# Elastic constant C13, volume per atom and bulk modulus of crystals that contain manganese

For 16 crystals that contain manganese, the elastic constant C13, volume per atom and bulk modulus were calculated with MACE-MPA-0 using MACE, and the results are collected below.

| crystal | C13 (GPa) | volume per atom (Å³) | bulk modulus (GPa) |
|---|---|---|---|
| MnFeSi (P6_3/mmc) | 45 | 11.3 | 132.50 |
| Li2Ta3MnO8 (R3m) | 50 | 12.0 | 91.93 |
| Mn2CoNi (P4/mmm) | 126 | 12.3 | 161.29 |
| MnCuP (P-62m) | 39 | 12.6 | 63.67 |
| MnGaFe (P6_3/mmc) | 41 | 12.8 | 125.26 |
| Mn2Ni3Rh3 (P-4m2) | 145 | 12.9 | 193.56 |
| Mn6Hg2CN (P4/mmm) | 82 | 12.9 | 119.47 |
| Mn2Zn3Ni (P4/mmm) | 104 | 13.1 | 112.32 |
| MnZnO2 (P3m1) | 85 | 13.2 | 109.11 |
| Mn2Ni3Pd3 (P-4m2) | 125 | 13.5 | 156.95 |
| Ti2MnAl2FePt2 (P-4m2) | 150 | 13.8 | 168.19 |
| MnCoGe2 (P6/mmm) | 59 | 14.4 | 132.78 |
| TaNbV3Mn (R3m) | 167 | 14.8 | 217.24 |
| MnCdSe2 (R-3m) | 48 | 22.2 | 64.21 |
| Mn2HgS3 (P3m1) | 24 | 24.0 | 37.76 |
| SrMnPb2 (I4/mmm) | 18 | 30.7 | 24.16 |

Looking at the elastic constant C13, SrMnPb2 is at the low end of the table with 18 GPa and TaNbV3Mn at the high end with 167 GPa. The bulk modulus mostly rises along with the elastic constant C13. MnZnO2 does not fit this tendency. Its elastic constant C13 is higher than that of MnFeSi (85 GPa against 45 GPa), yet its bulk modulus is lower (109.11 GPa against 132.50 GPa). Averaged over the 4 crystals that contain nickel, the elastic constant C13 is 125 GPa. For the rest it is 67 GPa.